Maximum atomic spin moment and gap between filled and empty levels of point defects in crystals that contain oxygen

The table lists maximum atomic spin moment and gap between filled and empty levels for 9 point defects in crystals that contain oxygen. All values are calculated with PBE0@PBE in GPAW 26.7.0. Crystal structures relaxed with r2SCAN before these calculations.

\begin{tabular}{lrrrr}
\hline
crystal & crystal structure & defect & max. spin moment of an atom (μB) & gap between filled and empty levels (eV) \\
\hline
Cs3TaO8 & I-42m & Cl-doped, cell of 24 atoms & 0.308 & 3.520 \\
ZrHf3O8 & P-42m & Hf vacancy (site 1 of 2), cell of 23 atoms & 0.437 & 2.615 \\
CsSbP2O8 & P-3 & P vacancy, cell of 35 atoms & 0.355 & 3.696 \\
NaMgBO3 & C2/c & 16.7\% Ge & 0.192 & 2.703 \\
BPO4 & I-4 & P vacancy, cell of 47 atoms & 0.693 & 2.262 \\
YNbO4 & P2/c & Mo-doped, cell of 24 atoms & 0.756 & 2.547 \\
Al2O3 & R-3 & P-doped, cell of 40 atoms & 0.277 & 2.728 \\
ZrO2 & P4\_2/nmc & Zr vacancy, cell of 23 atoms & 0.440 & 2.653 \\
Mg2Zr3O8 & P6\_3mc & Mg-on-Zr antisite, cell of 26 atoms & 0.430 & 2.915 \\
\hline
\end{tabular}

On the whole, the larger the gap between filled and empty levels, the smaller the maximum atomic spin moment. Against the trend, the P vacancy in CsSbP2O8 has a larger gap between filled and empty levels than NaMgBO3 with 16.7% Ge, 3.696 eV against 2.703 eV, while its maximum atomic spin moment of 0.355 μB is larger than the 0.192 μB of NaMgBO3 with 16.7% Ge. Maximum atomic spin moment is largest for Mo-doped YNbO4 (0.756 μB) and smallest for NaMgBO3 with 16.7% Ge (0.192 μB).